For 16 crystals of space group Pm-3m, we calculated the transverse speed of sound, formation energy and longitudinal speed of sound with PET-OMat-S, using UPET. The results are collected in the table below.

```
crystal	transverse speed of sound (km/s)	formation energy (eV/atom)	longitudinal speed of sound (km/s)
La3ScBr3	1.9	-1.018	3.5
Cd4TeS3	2.2	-0.378	4.1
MnNi2Sb	1.8	-0.011	4.3
NbCo2Ag	2.3	0.133	4.9
GaAl3As4	2.7	-0.141	5.1
YRh3B	3.2	-0.788	5.8
Fe4C	2.5	0.099	6.0
ZnFe3C	3.4	-0.017	6.1
Ta3NbB4	3.6	-0.657	6.2
TiCo3C	3.0	-0.192	6.4
Sc3SnB	4.0	-0.610	6.4
Co4N	3.5	0.046	6.5
Mn4N	4.1	-0.234	6.9
Mg8Si3Ge	4.5	-0.179	7.3
Zr3NbC4	4.9	-0.826	8.2
Ti4CN3	5.8	-1.576	9.8
```

Crystals with a higher longitudinal speed of sound tend to have a higher transverse speed of sound as well, although the trend is not strict. TiCo3C runs against this trend. Its longitudinal speed of sound is higher than that of ZnFe3C (6.4 km/s against 6.1 km/s), yet its transverse speed of sound is lower (3.0 km/s against 3.4 km/s).